We calculate the band gap on the k-point mesh and net spin moment per atom of 18 crystals of three elements with PBE+U, running VASP, and collect the results in this table. A gap below 0.1 eV counts as zero.

```
crystal	structure	gap on the k-point mesh (eV)	net moment per atom (μB)
ZnNi4O5	C2/m	2.37	0.00
LiEuPb	P6_3mc	0.00	2.43
GdCo12Cu	Fm-3c	0.00	0.81
NbMnF7	P2_1/m	3.38	0.56
MnCr7O12	R-3	0.00	1.25
V7HgO12	C2/m	0.00	0.05
VFeO3	R-3	1.28	0.60
Mn2WO6	Cmce	0.00	0.89
V3PbO7	P2_1/m	0.98	0.27
Sr3Mn2O7	I4/mmm	0.57	0.00
V4Pb4O13	P1	0.91	0.00
CoNiF5	C2/c	1.81	0.29
Gd3Ag4Si6	I4/mmm	0.00	1.65
GdAl9Ni	P6_3/mmc	0.00	0.68
V2Se2O11	C2/c	2.15	0.00
EuMg3Ge3	Cmcm	0.00	1.01
V6ReO12	R-3	0.12	0.05
Gd4Ni3C5	C2/m	0.00	2.41
```

The net spin moment per atom and the band gap on the k-point mesh tend to move in opposite directions: a larger net spin moment per atom usually comes with a smaller band gap on the k-point mesh. The tendency does not hold for NbMnF7 and Sr3Mn2O7. Although NbMnF7 has a larger net spin moment per atom (0.56 μB, against 0.00 μB for Sr3Mn2O7), its band gap on the k-point mesh of 3.38 eV is larger than the 0.57 eV of Sr3Mn2O7. Averaged over the 10 crystals that contain oxygen, the net spin moment per atom comes to 0.31 μB. The other crystals give a mean of 1.23 μB.